Calculated ionisation energy, band gap, mean nearest-neighbour distance and electron affinity across films that contain arsenic

The table below lists the ionisation energy, band gap, mean nearest-neighbour distance and electron affinity of 7 films that contain arsenic, all calculated with LDA in SIESTA.

```json
[
  {"crystal": "BaZnAsF(100)", "crystal structure": "P4/nmm", "film": "8.4 Å", "ionisation energy (eV)": 3.625, "band gap (eV)": 1.12, "mean nearest-neighbour distance (Å)": 2.486, "electron affinity (eV)": 2.5},
  {"crystal": "AlGa2As3(11-20)", "crystal structure": "–", "film": "8 Å, As at the surface", "ionisation energy (eV)": 5.247, "band gap (eV)": 1.09, "mean nearest-neighbour distance (Å)": 2.434, "electron affinity (eV)": 4.2},
  {"crystal": "Al2Ga2In2As3P3(100)", "crystal structure": "–", "film": "8 Å, P at the surface", "ionisation energy (eV)": 5.264, "band gap (eV)": 1.07, "mean nearest-neighbour distance (Å)": 2.413, "electron affinity (eV)": 4.2},
  {"crystal": "AlGaInAs3(100)", "crystal structure": "–", "film": "8 Å, As at the surface", "ionisation energy (eV)": 5.128, "band gap (eV)": 1.01, "mean nearest-neighbour distance (Å)": 2.472, "electron affinity (eV)": 4.1},
  {"crystal": "InAs(110)", "crystal structure": "zinc blende", "film": "8.8 Å", "ionisation energy (eV)": 5.054, "band gap (eV)": 0.89, "mean nearest-neighbour distance (Å)": 2.614, "electron affinity (eV)": 4.2},
  {"crystal": "In2SbAs(110)", "crystal structure": "–", "film": "9 Å, As at the surface", "ionisation energy (eV)": 4.983, "band gap (eV)": 0.66, "mean nearest-neighbour distance (Å)": 2.703, "electron affinity (eV)": 4.3},
  {"crystal": "MgGeAs2(110)", "crystal structure": "I-42d", "film": "6.3 Å", "ionisation energy (eV)": 5.178, "band gap (eV)": 0.42, "mean nearest-neighbour distance (Å)": 2.450, "electron affinity (eV)": 4.8}
]
```

Sort the crystals by electron affinity, and their band gaps mostly run the other way. Compare AlGa2As3(11-20) with AlGaInAs3(100). The electron affinity is larger for AlGa2As3(11-20), 4.2 eV against 4.1 eV, and still the band gap of AlGa2As3(11-20) is larger: 1.09 eV against 1.01 eV. MgGeAs2(110) has the largest electron affinity in the table, 4.8 eV, while BaZnAsF(100) has the smallest, 2.5 eV.